### Computed band gaps of crystals that contain chlorine

For 12 crystals that contain chlorine, the table reports the band gaps. These are calculated values: the unnamed code was used with r2SCAN throughout. The column with the mean atomic mass is derived from the formula of each crystal rather than calculated.

| crystal | mean atomic mass (u) | band gap (eV) |
|---|---|---|
| AgCl (P6_3/mmc) | 71.66 | 1.8 |
| KSrCl3 (cubic perovskite) | 46.61 | 5.2 |
| TlMnCl3 (cubic perovskite) | 73.13 | 2.2 |
| NbCl5 (C2/m) | 45.03 | 2.5 |
| NaZnCl3 (cubic perovskite) | 38.94 | 2.3 |
| CdCl2 (R-3m) | 61.10 | 4.0 |
| HfPdCl3 (cubic perovskite) | 78.25 | 0.0 |
| CuCl2 (C2/m) | 44.82 | 0.7 |
| CoCl2 (R-3m) | 43.28 | 1.6 |
| TlCl (CsCl type) | 119.91 | 2.5 |
| Rb2ClF (R-3m) | 56.35 | 5.5 |
| AgCl (zinc blende) | 71.66 | 1.6 |

The largest band gap in the table belongs to Rb2ClF, at 5.5 eV. The smallest belongs to HfPdCl3, at 0.0 eV. Comparing the band gap with the mean atomic mass across the table, no clear pattern appears.